This table contains 14 crystals with the zinc-blende structure. Their elastic constant C44, shear modulus and lattice parameter a were computed with PET-MAD-S 1.6+D3(BJ) in UPET 0.3.1. The mean atomic mass listed in the table is obtained from the formula alone.

| crystal | mean atomic mass (u) | C44 (GPa) | shear modulus (GPa) | a (Å) |
|---|---|---|---|---|
| HgTe | 164 | 15 | 9 | 6.54 |
| HgSe | 140 | 19 | 12 | 6.16 |
| CdTe | 120 | 16 | 11 | 6.51 |
| ZnTe | 96 | 33 | 24 | 6.07 |
| CdSe | 96 | 21 | 15 | 6.10 |
| AlSb | 74 | 35 | 26 | 6.15 |
| ZnSe | 72 | 42 | 31 | 5.63 |
| SnC | 65 | 120 | 86 | 5.03 |
| GaP | 50 | 66 | 50 | 5.42 |
| ZnS | 49 | 49 | 34 | 5.36 |
| GeC | 42 | 198 | 153 | 4.55 |
| ZnO | 41 | 66 | 38 | 4.54 |
| AlP | 29 | 64 | 48 | 5.45 |
| SiC | 20 | 231 | 174 | 4.34 |

Values of elastic constant C44 extend from 15 GPa, calculated for HgTe, up to 231 GPa, calculated for SiC. In most cases, the elastic constant C44 is higher where the shear modulus is higher. The tendency is not followed by AlP and ZnO. Although the shear modulus of AlP is higher (48 GPa against 38 GPa), its elastic constant C44 is lower than that of ZnO (64 GPa against 66 GPa).